Below are the maximum gap near the Fermi level and defect formation energy of 7 point defects in crystals that contain tellurium, all calculated with PBEsol in GPAW 26.7.0.

\begin{tabular}{lrrrr}
\hline
crystal & crystal structure & defect & max. gap near the Fermi level (eV) & defect formation energy (eV) \\
\hline
HgCdTe2 & P3m1 & Te vacancy (next to 3 Cd and 1 Hg), cell of 35 atoms & 0.29 & 1.929 \\
MgPbTeSe & R3m & Se vacancy, cell of 27 atoms & 0.51 & 2.661 \\
Cd3TeSeS & P3m1 & Te vacancy, cell of 23 atoms & 0.65 & 2.197 \\
SnBiSbTe4 & – & Bi-on-Sb antisite, sheet, cell of 28 atoms & 0.65 & -0.249 \\
ZnCdTe2 & R3m & Cd-on-Te antisite (next to 3 Cd and 1 Zn), −3\% biaxial strain in the (0001) plane, cell of 28 atoms & 0.41 & 2.098 \\
Bi4Te5Se & – & Te vacancy (site 2 of 3), sheet, cell of 19 atoms & 0.46 & 1.236 \\
YCu3Te3 & R-3 & Y vacancy, cell of 27 atoms & 0.33 & 3.509 \\
\hline
\end{tabular}

The highest defect formation energy belongs to the Y vacancy in YCu3Te3 (3.509 eV), while the Bi-on-Sb antisite in SnBiSbTe4 has the lowest (-0.249 eV). The defect formation energy and the maximum gap near the Fermi level don't seem to be related in any clear way here. These are neutral defects. The energies assume the atoms are exchanged with the pure elements.